Below are the density and mean nearest-neighbour distance of 9 crystals that contain nitrogen. The values come from optB86b-vdW calculations done in VASP, not from measurement. The mean atomic mass is not a result of the calculations. It follows directly from the formula.

| crystal | structure | density (g/cm³) | mean nearest-neighbour distance (Å) | mean atomic mass (u) |
|---|---|---|---|---|
| Hf2CN | P4/mmm | 13.3 | 2.2846 | 95.7 |
| NbW2CN2 | P3m1 | 13.1 | 2.1839 | 83.4 |
| Sc2InN3 | P-3m1 | 5.8 | 2.2598 | 41.1 |
| TiN | rock salt | 5.4 | 2.1162 | 30.9 |
| AlGaSbN | P222_1 | 5.2 | 2.1527 | 58.1 |
| ScAlN2 | P-4m2 | 3.3 | 1.9735 | 25.0 |
| BN | R3m | 2.3 | 1.4505 | 12.4 |
| BN | P-6m2 | 2.3 | 1.4506 | 12.4 |
| AlB3N4 | P-6m2 | 2.2 | 1.5655 | 14.4 |

The mean atomic mass and the mean nearest-neighbour distance broadly follow each other in this table: where one is higher, the other is mostly larger. An example that does not fit is NbW2CN2, whose mean atomic mass (83.4 u) is higher than that of Sc2InN3 (41.1 u), although its mean nearest-neighbour distance (2.1839 Å) is smaller than that of Sc2InN3 (2.2598 Å). Of all entries, Hf2CN has the largest mean nearest-neighbour distance (2.2846 Å), while BN (R3m) has the smallest (1.4505 Å).